### Computed birefringence, Debye temperature and longitudinal speed of sound for crystals that contain oxygen

We calculate birefringence, Debye temperature and longitudinal speed of sound for 7 crystals that contain oxygen with PBEsol, running VASP 6.6.1, and list the results below.

<table>
<tr><th>crystal</th><th>structure</th><th>birefringence, extraordinary less ordinary index</th><th>elastic Debye temperature (K)</th><th>longitudinal speed of sound (km/s)</th></tr>
<tr><td>Ba2TaGaO6</td><td>Fm-3m</td><td>0.0000</td><td>476.68</td><td>6.04</td></tr>
<tr><td>BaO</td><td>NiAs type</td><td>0.0599</td><td>267.03</td><td>4.27</td></tr>
<tr><td>SiO2</td><td>P4_2/mnm</td><td>0.0455</td><td>1170.20</td><td>11.67</td></tr>
<tr><td>MgSiO3</td><td>R3c</td><td>0.0082</td><td>996.19</td><td>10.45</td></tr>
<tr><td>SrO</td><td>NiAs type</td><td>0.0547</td><td>397.84</td><td>5.48</td></tr>
<tr><td>Rb2TaNbO6</td><td>Fm-3m</td><td>0.0000</td><td>601.17</td><td>7.26</td></tr>
<tr><td>Zr2SiGeO8</td><td>I-4</td><td>−0.0370</td><td>636.87</td><td>8.01</td></tr>
</table>

Sorting the crystals by Debye temperature gives exactly the same order as sorting them by longitudinal speed of sound, without exception. Averaged over the 3 crystals that contain silicon, the longitudinal speed of sound is 10.04 km/s, against 5.76 km/s for the rest.

Whether each of these crystals can actually be made does not follow from the calculations, and some are known only on paper.